Table of electron affinity, mean nearest-neighbour distance and minimum direct gap for films with (111) faces

Calculated values of electron affinity, mean nearest-neighbour distance and minimum direct gap are given below for 8 films with (111) faces. All calculations were performed with r2SCAN in VASP.

```json
[
  {"crystal": "K2S(111)", "crystal structure": "antifluorite", "film": "17.2 Å", "electron affinity (eV)": 0.8, "mean nearest-neighbour distance (Å)": 3.20, "minimum direct gap (eV)": 2.663},
  {"crystal": "Cs2ZrI6(111)", "crystal structure": "Fm-3m", "film": "6.7 Å", "electron affinity (eV)": 3.7, "mean nearest-neighbour distance (Å)": 3.12, "minimum direct gap (eV)": 2.355},
  {"crystal": "Cs2SnBr6(111)", "crystal structure": "Fm-3m", "film": "6.2 Å", "electron affinity (eV)": 4.3, "mean nearest-neighbour distance (Å)": 2.88, "minimum direct gap (eV)": 2.262},
  {"crystal": "Rb2SnBr6(111)", "crystal structure": "Fm-3m", "film": "6.1 Å", "electron affinity (eV)": 4.5, "mean nearest-neighbour distance (Å)": 2.83, "minimum direct gap (eV)": 2.193},
  {"crystal": "Si3Br(111)", "crystal structure": "–", "film": "9 Å, H-capped, Br at the surface", "electron affinity (eV)": 4.4, "mean nearest-neighbour distance (Å)": 2.29, "minimum direct gap (eV)": 1.833},
  {"crystal": "Si3F(111)", "crystal structure": "–", "film": "9 Å, H-capped, F at the surface", "electron affinity (eV)": 5.7, "mean nearest-neighbour distance (Å)": 1.98, "minimum direct gap (eV)": 1.611},
  {"crystal": "K2PtBr6(111)", "crystal structure": "Fm-3m", "film": "11.5 Å", "electron affinity (eV)": 5.0, "mean nearest-neighbour distance (Å)": 2.71, "minimum direct gap (eV)": 1.592},
  {"crystal": "Ag2O(111)", "crystal structure": "Pn-3m", "film": "8.1 Å", "electron affinity (eV)": 4.4, "mean nearest-neighbour distance (Å)": 2.06, "minimum direct gap (eV)": 0.722}
]
```

Of the listed crystals, K2S(111) has the largest minimum direct gap, at 2.663 eV, and Ag2O(111) the smallest, at 0.722 eV. Crystals with a larger minimum direct gap mostly have a larger mean nearest-neighbour distance as well. An exception is seen for Si3Br(111) and K2PtBr6(111): Si3Br(111) has the larger minimum direct gap of the two (1.833 eV against 1.592 eV), yet its mean nearest-neighbour distance is smaller (2.29 Å against 2.71 Å).